Calculations with PBE in Quantum ESPRESSO 7.5 gave the mean nearest-neighbour distance and density shown here. The set covers 11 crystals of space group Immm. Mean atomic mass is a property of the formula, not an output of the calculations.

| crystal | mean atomic mass (u) | mean nearest-neighbour distance (Å) | density (g/cm³) |
|---|---|---|---|
| MoB4 | 27.8 | 1.864 | 5.4 |
| TaNbAl2O8 | 38.0 | 1.957 | 6.0 |
| HfTi3O8 | 37.5 | 1.974 | 5.6 |
| HfW3O8 | 71.5 | 2.005 | 10.2 |
| Zr3HfO8 | 48.3 | 2.106 | 6.2 |
| Sr2PdO3 | 54.9 | 2.189 | 5.9 |
| Zr3C2N | 52.0 | 2.329 | 6.8 |
| AlW3 | 144.6 | 2.689 | 15.2 |
| GaIn2Te3 | 113.7 | 3.061 | 6.4 |
| AlIn5Sb6 | 111.0 | 3.076 | 6.7 |
| Sn | 118.7 | 3.321 | 7.1 |

A larger mean nearest-neighbour distance usually goes with a higher mean atomic mass in this table. The trend fails for Zr3C2N against HfW3O8. Mean nearest-neighbour distance: 2.329 Å and 2.005 Å. Mean atomic mass: 52.0 u and 71.5 u. The mean atomic mass of Zr3C2N is lower despite the larger mean nearest-neighbour distance. The same break in the trend appears for AlIn5Sb6 and AlW3. The mean nearest-neighbour distance of AlIn5Sb6 (3.076 Å) is larger than that of AlW3 (2.689 Å). Even so, the mean atomic mass of AlIn5Sb6 (111.0 u) is lower than that of AlW3 (144.6 u). The mean nearest-neighbour distance spans from 1.864 Å for MoB4 to 3.321 Å for Sn.